Computed volume per atom and density of states near the Fermi level for a set of crystals of space group F-43m

Listed here are 10 crystals of space group F-43m together with their volume per atom and density of states near the Fermi level, as calculated in GPAW 26.7.0 at the PBEsol level. The mean atomic mass is not a calculated result but follows directly from the formula.

| crystal | mean atomic mass (u) | volume per atom (Å³) | DOS within 0.2 eV of the Fermi level (states/eV per atom) |
|---|---|---|---|
| HfCo4Mo | 85.0 | 12.33 | 1.626 |
| TaNbV4 | 79.6 | 14.73 | 1.540 |
| TaNbMo4 | 109.6 | 16.66 | 1.157 |
| TaNbW4 | 168.2 | 17.08 | 1.036 |
| MnNiRhSi | 61.2 | 12.23 | 0.771 |
| Cu2AuBi | 133.3 | 17.56 | 0.469 |
| CaLiPb2 | 115.4 | 27.55 | 0.439 |
| CuAgPtSn | 121.3 | 16.00 | 0.326 |
| KLaHfNbO6 | 54.5 | 13.29 | 0.252 |
| LiAlPtSn | 86.9 | 16.06 | 0.245 |

Where the mean atomic mass is higher, the volume per atom is usually larger too, although the relation is not strict. TaNbW4 and CaLiPb2 run against this trend. The mean atomic mass of TaNbW4 is higher (168.2 u versus 115.4 u), while its volume per atom is smaller (17.08 Å³ versus 27.55 Å³). Another exception is CuAgPtSn, whose mean atomic mass of 121.3 u is higher than the 109.6 u of TaNbMo4, while its volume per atom of 16.00 Å³ is nonetheless smaller than that of TaNbMo4, which is 16.66 Å³. The largest volume per atom here belongs to CaLiPb2 (27.55 Å³), and the smallest to MnNiRhSi (12.23 Å³).